## Point defects in crystals that contain nickel: density of states near the Fermi level and maximum atomic spin moment

For 10 point defects in crystals that contain nickel we have calculated the density of states near the Fermi level and maximum atomic spin moment with r2SCAN, using the unnamed code, and the results are collected in the following table. A word on the structures: they were relaxed with PBEsol before the calculations reported here.

```
crystal    crystal structure                                                       defect  DOS within 0.4 eV of the Fermi level (states/eV per atom)  max. spin moment of an atom (μB)
Al4CoNi3               Im-3m                                   Si-doped, cell of 32 atoms                                                        0.4                              1.20
Fe2CoNi2              I4/mmm                                   Al-doped, cell of 25 atoms                                                        0.8                              2.85
CoNiPt2                 Cmmm                                                       25% Fe                                                        0.8                              3.38
CrNiSe2                P-3m1                                    S-doped, cell of 36 atoms                                                        0.3                              3.04
FeNi3B4                   Pm                                   Mo-doped, cell of 32 atoms                                                        0.3                              1.79
Co3NiSi8                Cmmm  Co-on-Si antisite (next to 2 Co and 2 Ni), cell of 24 atoms                                                        0.3                              1.87
ZnFe2Ni3              P4/mmm                                                     16.7% Pt                                                        0.6                              3.03
HfCoNiSi2               C2/m                          Co-on-Hf antisite, cell of 30 atoms                                                        0.5                              1.29
Mn3AlNi4               Im-3m                          Mn-on-Ni antisite, cell of 32 atoms                                                        0.6                              3.67
Ni7Pt                   C2/m                                                     14.3% Pd                                                        1.1                              0.90
```

Between the maximum atomic spin moment and the density of states near the Fermi level no clear relation can be seen in this table.